For this exercise we took 10 crystals that contain lithium and calculated their band gap, density and isotopically pure lattice thermal conductivity at 300 K with r2SCAN, using VASP. The results are in the table. We did not calculate the mean atomic mass. It came straight from the formula of each crystal.

\begin{tabular}{lrrrr}
\hline
crystal & band gap (eV) & density (g/cm³) & mean atomic mass (u) & lattice thermal conductivity at 300 K, single isotopes (W/(m K)) \\
\hline
KLiZnTe2 (I-4m2) & 2.025 & 4.24 & 73.32 & 1.24 \\
LiCdSb (P6\_3mc) & 0.513 & 5.43 & 80.37 & 1.98 \\
NaLi2LaBi2 (P-3m1) & 0.522 & 6.34 & 98.96 & 3.44 \\
LiMgSb (P6\_3mc) & 1.511 & 3.48 & 51.00 & 4.86 \\
LiO (Pnma) & 2.564 & 2.37 & 11.47 & 7.54 \\
LiGaO2 (I4\_1/amd) & 4.154 & 5.21 & 27.17 & 10.34 \\
LiAlC2O6 (R-3) & 5.401 & 2.97 & 15.39 & 11.94 \\
Li2HfN2 (P-3m1) & 2.332 & 7.45 & 44.08 & 15.10 \\
LiAlO2 (P4\_12\_12) & 5.544 & 2.64 & 16.48 & 17.85 \\
LiAlO2 (I4\_1/amd) & 7.199 & 3.54 & 16.48 & 24.21 \\
\hline
\end{tabular}

Looking down the isotopically pure lattice thermal conductivity at 300 K column, we found the largest value for LiAlO2 (I4_1/amd) (24.21 W/(m K)) and the smallest for KLiZnTe2 (1.24 W/(m K)). The isotopically pure lattice thermal conductivity at 300 K and the band gap tended to move together. Crystals whose isotopically pure lattice thermal conductivity at 300 K was higher mostly had a band gap that was larger. The trend breaks for NaLi2LaBi2 and KLiZnTe2. Although the isotopically pure lattice thermal conductivity at 300 K of NaLi2LaBi2 is higher (3.44 W/(m K), compared with 1.24 W/(m K) for KLiZnTe2), the band gap of NaLi2LaBi2 is smaller (0.522 eV, compared with 2.025 eV). Li2HfN2 was also an exception: its isotopically pure lattice thermal conductivity at 300 K was higher than that of LiGaO2 (15.10 W/(m K) against 10.34 W/(m K)), yet its band gap was smaller (2.332 eV against 4.154 eV).